The following table gives calculated values of Young's modulus, formation energy and bulk modulus for 8 crystals of space group Cm. The calculations were carried out in the unnamed code at the rVV10 level. The mean atomic mass is included for comparison. It follows from the formula and is not an outcome of the calculations.

| crystal | Young's modulus (GPa) | formation energy (eV/atom) | bulk modulus (GPa) | mean atomic mass (u) |
|---|---|---|---|---|
| Ti3TeS5 | 49.6 | −1.175 | 41 | 47.9 |
| BiSb2AsS6 | 25.5 | −0.323 | 25 | 72.0 |
| Ge7SnSe8 | 37.7 | −0.288 | 29 | 78.7 |
| Ge7SnTe4 | 44.9 | 0.015 | 36 | 94.8 |
| Sb4TeSe5 | 54.9 | −0.237 | 37 | 100.9 |
| Ge3Sn5Te4 | 37.7 | 0.021 | 32 | 110.2 |
| W2Te3Se | 71.5 | −0.080 | 42 | 138.2 |
| W3Te5Se | 64.1 | −0.041 | 41 | 140.9 |

On the whole, the Young's modulus is higher where the bulk modulus is higher, even if not every pair of crystals follows this pattern. Not all crystals follow the trend, as Ti3TeS5 and Sb4TeSe5 show. The bulk modulus is higher for Ti3TeS5 (41 GPa versus 37 GPa), but the Young's modulus of Ti3TeS5, 49.6 GPa, is lower than that of Sb4TeSe5, 54.9 GPa. The calculated bulk modulus reaches its largest value for W2Te3Se, namely 42 GPa, and its smallest for BiSb2AsS6, namely 25 GPa.